The table below lists ionisation energy, electron affinity and band gap for 6 films with (11-20) faces, all calculated at the WC level with GPAW 26.7.0. As input, the calculations used structures previously relaxed with HSE06.

\begin{tabular}{lrrrrr}
\hline
crystal & crystal structure & film & ionisation energy (eV) & electron affinity (eV) & band gap (eV) \\
\hline
MgSnPbSe3(11-20) & P3m1 & 8.3 Å & 4.821 & 3.54 & 1.28 \\
AlBPN(11-20) & P3m1 & 6.3 Å & 5.315 & 3.46 & 1.86 \\
GaBiTeO6(11-20) & P312 & 10.4 Å & 6.950 & 4.75 & 2.19 \\
CsIBr2(11-20) & R-3m & 9.6 Å & 5.815 & 4.06 & 1.75 \\
GaSiO3(11-20) & P-31m & 7.0 Å & 7.257 & 4.07 & 3.19 \\
MgZn2P2(11-20) & P-3m1 & 7.8 Å & 4.647 & 3.78 & 0.87 \\
\hline
\end{tabular}

At 3.19 eV, the band gap of GaSiO3(11-20) is the largest in the set, while MgZn2P2(11-20) comes lowest with 0.87 eV. Crystals with a higher ionisation energy mostly have a larger band gap as well, though not in every case. Against this trend, CsIBr2(11-20) has a higher ionisation energy than AlBPN(11-20) (5.815 eV and 5.315 eV), but its band gap of 1.75 eV is smaller than the 1.86 eV of AlBPN(11-20).